The table below lists the density of states near the Fermi level and distance to the site's neighbours of 7 point defects in crystals that contain molybdenum, all calculated with PBE in SIESTA.

```
crystal  crystal structure                                         defect  DOS within 0.4 eV of the Fermi level (states/eV per atom)  mean distance to neighbours (Å)
WMoTe4                   –                                4.17% As, sheet                                                      0.293                            2.599
NbMoCN                P3m1                                         25% Sb                                                      0.451                            2.338
Mo3Si                Pm-3n                                        16.7% W                                                      0.467                            2.858
W3Mo                I4/mmm  25% Nb, +1% biaxial strain in the (001) plane                                                      0.469                            2.769
MoH               P4_2/mmc                                        12.5% F                                                      0.486                            2.092
HfMoN2               P-6m2                                          25% C                                                      0.499                            2.221
TaMo                  Cmmm                                         25% Nb                                                      0.908                            2.820
```

In this table, the density of states near the Fermi level and the distance to the site's neighbours show no clear relation to each other. The density of states near the Fermi level ranges from 0.293 states/eV per atom for WMoTe4 with 4.17% As up to 0.908 states/eV per atom for TaMo with 25% Nb.